All values in the table come from SevenNet-0 calculations in SevenNet 0.13.0, and they cover the change in volume per atom and distance to the site's neighbours of 17 point defects in crystals that contain tantalum.

```
crystal,crystal structure,defect,change in volume (%),mean distance to neighbours (Å)
Ta3NbO10,Pm,10% N,0.60,1.92
Ta2NiO6,P4_2/mnm,"Ga-doped, cell of 36 atoms",-0.53,2.03
Ta2O5,Pmmn,10% F,1.46,2.10
TaVC2,P4/mmm,25% W,2.02,2.22
TaNb3N4,Pmm2,16.7% V,-1.46,2.23
TaNbVN3,P3m1,"Na-doped, cell of 24 atoms",-0.39,2.28
TiTaCN,R3m,25% O,1.07,2.29
Li2TaNbO6,R3,"Na-doped, cell of 40 atoms",1.94,2.34
TiTa2Co9,P3m1,3.7% Ru,0.74,2.38
TaNO,P2_1/c,"P-doped, cell of 24 atoms",2.06,2.41
Ta4Nb2N3,C2/m,8.33% Sb,1.45,2.50
TaAlO4,C2/m,"Cl-doped, cell of 36 atoms",2.76,2.50
Ta2Nb4CN2,C2,25% Pb,6.49,2.65
Ta,bcc,"Cr-doped, cell of 32 atoms",-1.02,2.76
TaPt3,Pmmn,4.17% Zn,-0.26,2.80
TaRu3,Cu3Au type,"Au-doped, cell of 32 atoms",0.87,2.81
TiTaW2,P-3m1,16.7% Hf,1.42,3.02
```

Of all the crystals here, TiTaW2 with 16.7% Hf has the largest distance to the site's neighbours (3.02 Å) and Ta3NbO10 with 10% N the smallest (1.92 Å). As far as this table goes, knowing the change in volume per atom tells you little about the distance to the site's neighbours. On average, the distance to the site's neighbours is 2.22 Å for the 6 crystals that contain oxygen and 2.54 Å for the others.